Calculated mean nearest-neighbour distance, density and maximum atomic spin moment of crystals that contain nickel

This table shows the mean nearest-neighbour distance, density and maximum atomic spin moment of 18 crystals that contain nickel. None of the values is measured: all were calculated in the unnamed code with LDA.

| crystal | structure | mean nearest-neighbour distance (Å) | density (g/cm³) | max. spin moment of an atom (μB) |
|---|---|---|---|---|
| Co3Ni4Sn4 | P3m1 | 2.45 | 9.811 | 0.00 |
| NiAu2Pt | P-6m2 | 2.65 | 18.348 | 0.31 |
| NiPt3 | Cu3Au type | 2.69 | 19.525 | 0.63 |
| Co4Ni3Cu | Pmmm | 2.40 | 9.716 | 1.62 |
| Co2Ni2Pd | I4mm | 2.43 | 10.343 | 1.70 |
| CoNiPt4 | P4/mmm | 2.57 | 18.686 | 1.88 |
| FeCoNi | Imm2 | 2.40 | 9.385 | 2.26 |
| MnNiGe | P6_3/mmc | 2.37 | 8.962 | 2.31 |
| FeNi | P4/mmm | 2.43 | 9.214 | 2.33 |
| FeCo2Ni | P4/mmm | 2.43 | 9.498 | 2.39 |
| Fe2Co3Ni3 | P-4m2 | 2.42 | 9.456 | 2.57 |
| MnNi3 | Cu3Au type | 2.44 | 9.290 | 2.70 |
| Fe3NiPdPt | P3m1 | 2.40 | 11.943 | 2.71 |
| Fe2Ni5PdPt4 | Pmm2 | 2.53 | 14.583 | 2.86 |
| MnNiS2 | Imma | 2.33 | 5.669 | 3.04 |
| MnNiS2 | Fd-3m | 2.34 | 5.633 | 3.06 |
| MnNiS2 | P4/mmm | 2.35 | 5.642 | 3.13 |
| MnCd2NiO4 | P3m1 | 1.98 | 6.335 | 3.55 |

Among the crystals in the table, MnCd2NiO4 has the largest maximum atomic spin moment (3.55 μB), and Co3Ni4Sn4 has the smallest maximum atomic spin moment (0.00 μB). There is a tendency in the table for the mean nearest-neighbour distance to be smaller where the maximum atomic spin moment is larger. An exception is Fe2Ni5PdPt4. Its maximum atomic spin moment (2.86 μB) is larger than that of Co4Ni3Cu (1.62 μB), while its mean nearest-neighbour distance (2.53 Å) is larger than that of Co4Ni3Cu (2.40 Å). The same kind of exception appears for MnNi3 and FeCoNi. Although the maximum atomic spin moment of MnNi3 (2.70 μB) is larger than that of FeCoNi (2.26 μB), the mean nearest-neighbour distance of MnNi3 (2.44 Å) is larger than that of FeCoNi (2.40 Å). If we take the 6 crystals that contain manganese, their mean maximum atomic spin moment is 2.96 μB. For the remaining crystals it is 1.77 μB.

As a rule, LDA slightly underestimates volumes, and as a result it slightly overestimates densities.